Values of gap between filled and empty levels and maximum shift of a host atom for 7 point defects in crystals that contain oxygen are given below. They were calculated with Quantum ESPRESSO at the rev-vdW-DF2 level.

<table>
<tr><th>crystal</th><th>crystal structure</th><th>defect</th><th>gap between filled and empty levels (eV)</th><th>max. shift of a host atom (Å)</th></tr>
<tr><td>CdH2O2</td><td>P-3m1</td><td>O vacancy, cell of 29 atoms</td><td>2.3</td><td>1.2</td></tr>
<tr><td>MgPbO2</td><td>P4mm</td><td>Pb vacancy (site 1 of 3), cell of 23 atoms</td><td>0.0</td><td>0.9</td></tr>
<tr><td>Sr2Pb2SO3</td><td>Fmm2</td><td>S vacancy, cell of 31 atoms</td><td>0.0</td><td>0.8</td></tr>
<tr><td>SiGeO4</td><td>P-4m2</td><td>O vacancy (next to 2 Ge), cell of 23 atoms</td><td>1.5</td><td>0.2</td></tr>
<tr><td>PbO</td><td>P4/nmm</td><td>O vacancy, cell of 31 atoms</td><td>0.1</td><td>0.1</td></tr>
<tr><td>AlHO2</td><td>Cmc2_1</td><td>O vacancy (4-fold site), cell of 31 atoms</td><td>3.3</td><td>0.1</td></tr>
<tr><td>WMoO6</td><td>Amm2</td><td>W-on-Mo antisite, cell of 32 atoms</td><td>0.3</td><td>0.0</td></tr>
</table>

Averaged over the 3 crystals that contain lead, the gap between filled and empty levels is 0.0 eV. Over the remaining crystals it is 1.8 eV. In this table the gap between filled and empty levels and the maximum shift of a host atom show no clear relation.